Calculated distance to the site's neighbours, maximum atomic spin moment and density of states near the Fermi level of point defects in crystals that contain iron

The following table holds calculated values. It gives the distance to the site's neighbours, maximum atomic spin moment and density of states near the Fermi level for 9 point defects in crystals that contain iron. The calculations used r2SCAN in the unnamed plane-wave code.

```
crystal	crystal structure	defect	mean distance to neighbours (Å)	max. spin moment of an atom (μB)	DOS within 0.4 eV of the Fermi level (states/eV per atom)
FeSi	CsCl type	Co-doped, cell of 32 atoms	2.36	0.93	0.23
Fe2Co3Ge	P-3m1	Ni-doped, cell of 36 atoms	2.46	3.18	0.36
GaFe3	Cu3Au type	Ge-doped, cell of 32 atoms	2.57	2.59	0.43
MnFeNi6	Fm-3m	Co-doped, cell of 32 atoms	2.50	3.50	0.53
FeNi	P4/mmm	Al-doped, cell of 32 atoms	2.52	2.95	0.60
FePt3	P4/mmm	Co-doped, cell of 32 atoms	2.70	3.63	0.66
Fe	bcc	3.12% Pd	2.54	2.88	0.69
FeCo3	P4/mmm	Ru-doped, cell of 32 atoms	2.53	2.92	0.73
ThFe3	R-3m	11.1% Hf	3.06	2.76	0.85
```

The distance to the site's neighbours ranges from 2.36 Å for Co-doped FeSi to 3.06 Å for ThFe3 with 11.1% Hf. Where the density of states near the Fermi level is higher, the distance to the site's neighbours is usually larger too. Al-doped FeNi and Ge-doped GaFe3 form an exception. Al-doped FeNi has the higher density of states near the Fermi level of the two, with 0.60 states/eV per atom against 0.43 states/eV per atom. Its distance to the site's neighbours, however, is smaller, with 2.52 Å against 2.57 Å.